### Calculated band gaps for crystals of space group Fm-3m

Calculations with rSCAN in VASP 6.6.1 were carried out for 13 crystals of space group Fm-3m. The table lists the resulting band gaps. The structures were not relaxed in these runs. They had been relaxed earlier with PBE. The mean atomic mass was not a result of the calculations. It followed from the chemical formula.

| crystal | band gap (eV) | mean atomic mass (u) |
|---|---|---|
| Ba2TiMoO6 | 0.00 | 51.45 |
| K2NaWF6 | 0.00 | 39.90 |
| TaAg3 | 0.00 | 126.14 |
| Cs2CuAsBr6 | 0.41 | 88.37 |
| Cs2CuAsCl6 | 0.72 | 61.70 |
| Tl3SbCl6 | 1.62 | 94.76 |
| BaSrTi2O6 | 2.10 | 41.67 |
| Ba2TiSnO6 | 3.13 | 53.72 |
| Cs2LiInCl6 | 3.32 | 60.03 |
| RbKMn2F6 | 3.62 | 34.84 |
| RbKCd2F6 | 3.79 | 46.34 |
| Cs2LiLaCl6 | 5.12 | 62.44 |
| Cs2LiLuCl6 | 5.89 | 66.04 |

Of the entries, 3 contain lithium. Their mean band gap was 4.78 eV, against 1.54 eV for the others. Across these crystals, the band gap gave no useful indication of the mean atomic mass.

No conclusion was drawn on whether all listed crystals could be made, since calculations of this kind did not address that, and some were hypothetical.